**Crystals that contain sulfur: density and mean nearest-neighbour distance**

For 8 crystals that contain sulfur I calculated density and mean nearest-neighbour distance with HISS. The runs were done in the unnamed plane-wave code, and the results are in the table. Calculations of this kind don't show whether all of these crystals can be made. Some of them exist only on paper.

```
crystal,density (g/cm³),mean nearest-neighbour distance (Å)
Ti2NiS4 (C2/m),4.221,2.333
TiS (NiAs type),4.646,2.450
ZnAg2SnS4 (I-4),4.770,2.404
CdAg2SnTe3S (Cc),5.736,2.603
Cu2HgSiSe2S2 (Fmm2),5.746,2.273
CdAg2PbTeS3 (Cm),5.806,2.556
PbS (rock salt),7.548,2.975
HgS (rock salt),9.356,2.743
```

Of all entries, HgS has the highest density, at 9.356 g/cm³. Ti2NiS4 has the lowest, at 4.221 g/cm³. Crystals with a larger mean nearest-neighbour distance tend to have a higher density as well, though not without exceptions. The tendency breaks for TiS and Cu2HgSiSe2S2. Although the mean nearest-neighbour distance of TiS (2.450 Å) is larger than that of Cu2HgSiSe2S2 (2.273 Å), the density of TiS (4.646 g/cm³) is lower than that of Cu2HgSiSe2S2 (5.746 g/cm³).